## Calculated maximum shift of a host atom, outward shift of the neighbours and defect formation energy of point defects in crystals that contain phosphorus

Listed below are the maximum shift of a host atom, outward shift of the neighbours and defect formation energy of 16 point defects in crystals that contain phosphorus. All values were calculated with MACE-MPA-0 in MACE.

| crystal | crystal structure | defect | max. shift of a host atom (Å) | mean outward shift of neighbours (Å) | defect formation energy (eV) |
|---|---|---|---|---|---|
| AlGa5PN5 | R3 | P-on-N antisite (site 3 of 3), cell of 24 atoms | 0.3 | 0.272 | 1.753 |
| SnPS3 | Pc | S vacancy (site 1 of 6), cell of 39 atoms | 1.1 | −0.170 | 0.960 |
| In4Sb3P | Pmm2 | In-on-P antisite, cell of 32 atoms | 0.2 | 0.178 | 0.979 |
| AlIn2As2P | Cm | Al-on-P antisite, cell of 36 atoms | 0.2 | 0.089 | 2.096 |
| SrCuP | P6_3/mmc | Cu vacancy, cell of 23 atoms | 0.1 | 0.068 | 0.499 |
| WP | WC type | P-on-W antisite, cell of 36 atoms | 0.1 | −0.010 | 2.725 |
| AlInSbP | P3m1 | P-on-Al antisite, cell of 36 atoms | 0.1 | −0.062 | 1.584 |
| Zn2HgSn3P6 | P-4m2 | Hg-on-Zn antisite, cell of 24 atoms | 0.4 | 0.146 | 0.987 |
| BaCd2P2 | P-3m1 | P vacancy, cell of 29 atoms | 0.3 | −0.106 | 1.822 |
| Ga2In2AsP3 | R3m | As vacancy, cell of 31 atoms | 0.5 | −0.455 | 1.279 |
| AlGa5P2N4 | P3m1 | Ga vacancy (site 1 of 5), cell of 35 atoms | 0.5 | −0.135 | 0.431 |
| BP | wurtzite | P vacancy, cell of 35 atoms | 0.3 | 0.284 | 3.633 |
| In2AsP | Cm | P vacancy (site 2 of 3), cell of 23 atoms | 0.7 | −0.320 | 1.868 |
| GaAlP2 | P3m1 | P vacancy (next to 3 Al and 1 Ga), cell of 35 atoms | 0.5 | −0.288 | 3.279 |
| Al6Sb3As2P | Pm | As-on-Al antisite (site 4 of 6), cell of 48 atoms | 0.1 | 0.094 | 1.397 |
| SiP | – | Si-on-P antisite (site 1 of 3), sheet, cell of 36 atoms | 0.1 | −0.039 | 1.461 |

Among these crystals, the P vacancy in BP has the highest defect formation energy, at 3.633 eV, and the Ga vacancy in AlGa5P2N4 the lowest defect formation energy, at 0.431 eV. The outward shift of the neighbours and the defect formation energy show no clear relation in this table. The defects are neutral, and their energies refer to atoms exchanged with the pure elements.